The table below lists the volume per atom, longitudinal speed of sound, bulk modulus and elastic constant C11 of 10 crystals of three elements, calculated at the EAM level with LAMMPS.

| crystal | structure | volume per atom (Å³) | longitudinal speed of sound (km/s) | bulk modulus (GPa) | C11 (GPa) |
|---|---|---|---|---|---|
| Co2CuAg | P3m1 | 13.04 | 4.6 | 137 | 193.0 |
| Fe2NiCu | P3m1 | 11.67 | 4.7 | 130 | 200.1 |
| Al2Cu3Ag | P3m1 | 14.54 | 4.7 | 109 | 163.6 |
| Fe2Co2Ni | R3m | 11.29 | 5.0 | 146 | 256.7 |
| Fe2Co5Ni | P4/mmm | 11.22 | 5.2 | 162 | 266.0 |
| TaW5Mo2 | I4/mmm | 16.08 | 5.2 | 278 | 456.0 |
| TaWMo2 | Heusler | 16.27 | 5.3 | 254 | 396.6 |
| Fe3Co2Ni | P4/mmm | 11.42 | 5.4 | 166 | 191.3 |
| AgPtMo6 | Pm-3 | 16.28 | 5.9 | 237 | 423.6 |
| Al3CoNi | R3m | 13.14 | 6.4 | 124 | 256.6 |

A higher elastic constant C11 tends to go with a higher bulk modulus, although not in every case. Compare Al3CoNi with Fe3Co2Ni: elastic constant C11 256.6 GPa against 191.3 GPa, bulk modulus 124 GPa against 166 GPa. Here the higher elastic constant C11 comes with a lower bulk modulus, contrary to the tendency. Splitting the table, the 3 crystals that contain molybdenum give a mean bulk modulus of 256 GPa and the others 139 GPa. TaW5Mo2 shows the highest bulk modulus in the table, at 278 GPa, whilst Al2Cu3Ag shows the lowest, at 109 GPa.